### Minimum optical phonon frequency and formation energy of crystals of space group P4/mmm

The table lists the minimum optical phonon frequency and formation energy of 8 crystals of space group P4/mmm, calculated with PBEsol in GPAW 26.7.0. The calculations do not produce the mean atomic mass. It follows from the formula.

| crystal | mean atomic mass (u) | min. optical phonon at Γ (cm⁻¹) | formation energy (eV/atom) |
|---|---|---|---|
| NiCu2Ru | 71.71 | 163 | 0.3054 |
| Ge2TeSe | 87.96 | -98 | -0.1374 |
| NaAs | 48.96 | 137 | -0.2267 |
| HgPbSe2 | 141.43 | 25 | -0.3029 |
| NaSb | 72.38 | 113 | -0.3072 |
| NaBi | 115.98 | 101 | -0.3162 |
| FeSi2 | 37.34 | 229 | -0.4834 |
| Cs2LiBiI6 | 124.31 | -40 | -1.1973 |

Of all entries, FeSi2 has the highest minimum optical phonon frequency, at 229 cm⁻¹, and Ge2TeSe the lowest minimum optical phonon frequency, at -98 cm⁻¹. When we move to crystals whose minimum optical phonon frequency is higher, the mean atomic mass mostly becomes lower. The tendency does not hold for HgPbSe2 and Ge2TeSe. Although HgPbSe2 has a higher minimum optical phonon frequency (25 cm⁻¹ against -98 cm⁻¹), its mean atomic mass is higher than that of Ge2TeSe (141.43 u against 87.96 u). The series NaAs 137 cm⁻¹, NaSb 113 cm⁻¹, NaBi 101 cm⁻¹ replaces one element by heavier members of its group, and the minimum optical phonon frequency falls at every step. The table lists imaginary frequencies as negative numbers. Any such value shows that the structure, as given, is not stable.